### Table of formation energy and mean nearest-neighbour distance for crystals that contain silicon

We have now calculated the formation energy and mean nearest-neighbour distance for 14 crystals that contain silicon, using PBE in VASP 6.6.1, and the results are collected in the table. Whether all of these crystals can be made is not something these calculations tell us, and some are known only on paper.

| crystal | structure | formation energy (eV/atom) | mean nearest-neighbour distance (Å) |
|---|---|---|---|
| WSiO5 | Pm | −2.1650 | 1.7461 |
| SiGeO4 | Pmma | −2.1364 | 1.6526 |
| Ti2CoNiSi2 | Pmn2_1 | −0.8244 | 2.3907 |
| RuSi | P4/nmm | −0.4734 | 2.4141 |
| Co6MoSi6 | P6/mmm | −0.4719 | 2.3631 |
| PdPtRu2Si2 | P-6m2 | −0.3091 | 2.5259 |
| Co3PdSiGe | Pmma | −0.2390 | 2.3695 |
| VNi3Si8 | Cmmm | −0.2291 | 2.3610 |
| NiPd3Si8 | Pmmm | −0.2275 | 2.4307 |
| Mg8Si3Ge | Pm-3m | −0.1874 | 2.7577 |
| Na2Al2SiPb | P4mm | −0.0425 | 2.8510 |
| Si21GeSn2 | Cmm2 | 0.1426 | 2.3856 |
| Si2Ge3Sn2C | R3m | 0.2838 | 2.3009 |
| SiGeSn2C2N8 | Pm | 0.4048 | 1.6470 |

The mean nearest-neighbour distance and the formation energy don't seem to be connected in any clear way here. SiGeO4 and SiGeSn2C2N8 have almost the same mean nearest-neighbour distance (1.6526 Å and 1.6470 Å), but their formation energy differs clearly, −2.1364 eV/atom against 0.4048 eV/atom.